### Transverse speed of sound, elastic constant C44 and Poisson's ratio in a set of crystals that contain carbon

We calculated the transverse speed of sound, elastic constant C44 and Poisson's ratio of 18 crystals that contain carbon with MACE-MPA-0, using MACE 0.3.16, and the results are collected in the table.

| crystal | structure | transverse speed of sound (km/s) | C44 (GPa) | Poisson's ratio |
|---|---|---|---|---|
| Si4SnC5 | I-4 | 5.651 | 179.75 | 0.213 |
| Hf4Al3C6 | P6_3/mmc | 4.082 | 151.25 | 0.234 |
| HfTi3Al2C2 | P3m1 | 3.850 | 85.34 | 0.241 |
| Hf3Ta3Al2C4 | P3m1 | 3.205 | 112.38 | 0.241 |
| TiNbCN | P4mm | 4.826 | 121.87 | 0.274 |
| TaNbMoC3 | I4mm | 4.274 | 149.82 | 0.275 |
| NbAlWC | P6_3mc | 3.197 | 119.59 | 0.276 |
| Si9SnC2 | P3 | 3.342 | 28.57 | 0.278 |
| Zr2NbCN2 | I4mm | 4.317 | 99.56 | 0.282 |
| Ti4In2CO | P-3m1 | 3.208 | 64.61 | 0.298 |
| ScCo3C | Pm-3m | 3.270 | 63.10 | 0.309 |
| Zr2RuC | P6_3/mmc | 2.706 | 37.08 | 0.328 |
| HfWMoC2 | R3m | 2.801 | 80.20 | 0.334 |
| TiTa2VC2 | P3m1 | 2.720 | 40.87 | 0.339 |
| In4C3 | R-3m | 1.758 | 19.43 | 0.343 |
| TaC | WC type | 2.536 | 39.76 | 0.366 |
| LiGaC | P6_3/mmc | 2.370 | 11.72 | 0.372 |
| CaNi3C | Pm-3m | 2.575 | 27.99 | 0.374 |

The elastic constant C44 and the Poisson's ratio tend to run against each other. Where the elastic constant C44 is higher, the Poisson's ratio is mostly lower. The tendency does not always hold. For HfWMoC2 the elastic constant C44 is 80.20 GPa, for Si9SnC2 it is 28.57 GPa. The Poisson's ratio of HfWMoC2 is 0.334, which is higher than the 0.278 of Si9SnC2. The mean elastic constant C44 is 122.71 GPa for the 4 crystals that contain niobium and 67.29 GPa for all the others. Of all the crystals listed, Si4SnC5 has the highest elastic constant C44 (179.75 GPa) and LiGaC the lowest (11.72 GPa).